**Log entry, crystals that contain fluorine: maximum atomic spin moment and band gap on the k-point mesh**

For this entry we calculated the maximum atomic spin moment and band gap on the k-point mesh of 12 crystals that contain fluorine, using r2SCAN as implemented in VASP. We did not relax the structures again here. They come from an earlier relaxation with PBE+U. Zero stands for any gap under 0.1 eV. Keep in mind that the mean atomic mass is fixed by the formula and is not an output of the calculations. A calculation like this cannot show whether each crystal can be made, and a few of them are known only on paper.

<table>
<tr><th>crystal</th><th>structure</th><th>mean atomic mass (u)</th><th>max. spin moment of an atom (μB)</th><th>gap on the k-point mesh (eV)</th></tr>
<tr><td>K2NaFeF6</td><td>Fm-3m</td><td>27.10</td><td>4.3</td><td>2.8</td></tr>
<tr><td>RbMn4F13</td><td>I-4</td><td>30.68</td><td>3.8</td><td>1.5</td></tr>
<tr><td>Cs2KMnF6</td><td>I4/mmm</td><td>47.38</td><td>3.7</td><td>1.0</td></tr>
<tr><td>LiMnAlF6</td><td>P321</td><td>22.54</td><td>4.7</td><td>4.3</td></tr>
<tr><td>NiAuF4</td><td>Cmmm</td><td>55.28</td><td>1.7</td><td>0.0</td></tr>
<tr><td>CsRb2CoF6</td><td>P-1</td><td>47.68</td><td>3.2</td><td>1.1</td></tr>
<tr><td>CsFeCoF6</td><td>C2/c</td><td>40.19</td><td>4.2</td><td>0.4</td></tr>
<tr><td>FeCuPdF6</td><td>P4_2nm</td><td>37.76</td><td>4.1</td><td>0.0</td></tr>
<tr><td>VCdAuF6</td><td>P-31c</td><td>52.70</td><td>1.9</td><td>0.0</td></tr>
<tr><td>CoAg2F4</td><td>Pbam</td><td>50.10</td><td>2.8</td><td>0.3</td></tr>
<tr><td>Mn2Hg2OF6</td><td>Fd-3m</td><td>58.28</td><td>4.5</td><td>0.0</td></tr>
<tr><td>CrCoF5</td><td>Cmcm</td><td>29.42</td><td>2.9</td><td>1.6</td></tr>
</table>

Where the band gap on the k-point mesh is larger, the mean atomic mass is usually lower. For CsRb2CoF6 and FeCuPdF6 the rule breaks down. The band gap on the k-point mesh is 1.1 eV for CsRb2CoF6 and 0.0 eV for FeCuPdF6, while the mean atomic mass is 47.68 u for CsRb2CoF6 and 37.76 u for FeCuPdF6, so the mean atomic mass of CsRb2CoF6 is higher.